## Density of states near the Fermi level, volume per atom and Fermi velocity of crystals that contain zirconium

We calculate the density of states near the Fermi level, volume per atom and Fermi velocity of 7 crystals that contain zirconium with r2SCAN+SOC, running the unnamed code, and collect the results in this table. The mean atomic mass does not come from the calculations. It follows directly from the formula.

| crystal | structure | DOS within 0.2 eV of the Fermi level (states/eV per atom) | volume per atom (Å³) | mean atomic mass (u) | mean Fermi velocity (×10⁵ m/s) |
|---|---|---|---|---|---|
| ZrP2 | P6/mmm | 0.54 | 16.4 | 51.06 | 7.755 |
| ZrNbC2 | R-3m | 0.31 | 12.1 | 52.04 | 6.571 |
| ZrN | rock salt | 0.32 | 12.1 | 52.62 | 10.389 |
| ZrTaC2 | R-3m | 0.27 | 12.0 | 74.05 | 7.618 |
| ZrHfN2 | R-3m | 0.31 | 11.8 | 74.43 | 8.491 |
| ZrTaCN | R3m | 0.29 | 11.7 | 74.55 | 7.531 |
| ZrAg | P4/nmm | 0.54 | 20.0 | 99.55 | 5.053 |

ZrTaCN shows the smallest volume per atom (11.7 Å³), while ZrAg shows the largest (20.0 Å³). A higher density of states near the Fermi level generally goes with a larger volume per atom in this table. ZrHfN2 and ZrTaC2 run against this tendency: ZrHfN2 has the higher density of states near the Fermi level (0.31 states/eV per atom against 0.27 states/eV per atom), yet its volume per atom is smaller (11.8 Å³ against 12.0 Å³).